I calculated the quasiparticle mass enhancement and maximum lasting d-shell moment of 11 crystals of two elements with PBEsol+DMFT, using w2dynamics 1.1.5 on the bands of Quantum ESPRESSO 7.5, and put the results in the table below. The crystal structures come from a prior r2SCAN relaxation. The calculations assume a paramagnet at 600 K.

```
crystal,mass enhancement,max. lasting moment of a d shell (μB)
Ti2Pd (I4/mmm),1.176,0.109
AlNi (R-3m),1.209,0.043
V2W (I4/mmm),1.213,0.220
In6Rh (P4/mmm),1.027,0.039
AlNi3 (Cu3Au type),1.656,0.154
NiSn (NiAs type),1.208,0.043
CuS (P6_3mc),1.041,0.034
NbW (Fd-3m),1.051,0.051
TiNi3 (Cu3Au type),1.189,0.074
Ti2In5 (P4/mbm),1.389,0.411
TiCo2 (cubic Laves),1.401,0.239
```

The quasiparticle mass enhancement ranges from 1.027 for In6Rh up to 1.656 for AlNi3. As a rough trend, the entries with a larger maximum lasting d-shell moment also have a larger quasiparticle mass enhancement. One case that doesn't fit is Ti2Pd compared with AlNi. The maximum lasting d-shell moment of Ti2Pd is 0.109 μB and that of AlNi is 0.043 μB, but the quasiparticle mass enhancement of Ti2Pd (1.176) is smaller than the 1.209 of AlNi.